## A table of density and mean nearest-neighbour distance for crystals that contain platinum

In this example, Quantum ESPRESSO 7.5 and PBE were used to calculate the density and mean nearest-neighbour distance for 13 crystals that contain platinum, and the results are collected in the table below. The column with the mean atomic mass is worked out from the formula and is not an output of the calculations.

```
crystal       structure  mean atomic mass (u)  density (g/cm³)  mean nearest-neighbour distance (Å)
MgPdPt2N3F3          Pm                 61.99            7.486                               1.9411
CoPt2Si6         I4/mmm                 68.62            7.568                               2.4153
Al3Pt              Cmmm                 69.01            7.435                               2.6400
Al2NiPt          Pmn2_1                 76.93            9.097                               2.5099
Hg2Pt2O7          Fd-3m                 82.12           10.978                               2.0546
PdPtS2             Pmm2                 91.41            7.918                               2.3343
Ni2Pt4Si3          Amm2                109.11           13.287                               2.3769
Cs2PtI6           Fm-3m                135.81            4.986                               3.0368
ZrPt          CsCl type                143.15           12.629                               2.9025
PtSn          NiAs type                156.90           12.450                               2.7690
GaPt3        Cu3Au type                163.74           17.798                               2.7852
PtIr               C2/m                193.65           21.398                               2.7062
Au2Pt            I4/mmm                196.34           19.140                               2.8653
```

Looking down the column, Cs2PtI6 has the largest mean nearest-neighbour distance in the table (3.0368 Å), while MgPdPt2N3F3 has the smallest (1.9411 Å). Next, compare mean atomic mass and mean nearest-neighbour distance. In this table, a higher mean atomic mass usually goes along with a larger mean nearest-neighbour distance. Exceptions do occur, such as PtIr compared with Cs2PtI6. With 193.65 u against 135.81 u, PtIr has the higher mean atomic mass, but its mean nearest-neighbour distance (2.7062 Å) is smaller than that of Cs2PtI6 (3.0368 Å). A second exception appears when we compare Hg2Pt2O7 with CoPt2Si6. Of the two, Hg2Pt2O7 has the higher mean atomic mass (82.12 u against 68.62 u), yet its mean nearest-neighbour distance is smaller than that of CoPt2Si6 (2.0546 Å against 2.4153 Å).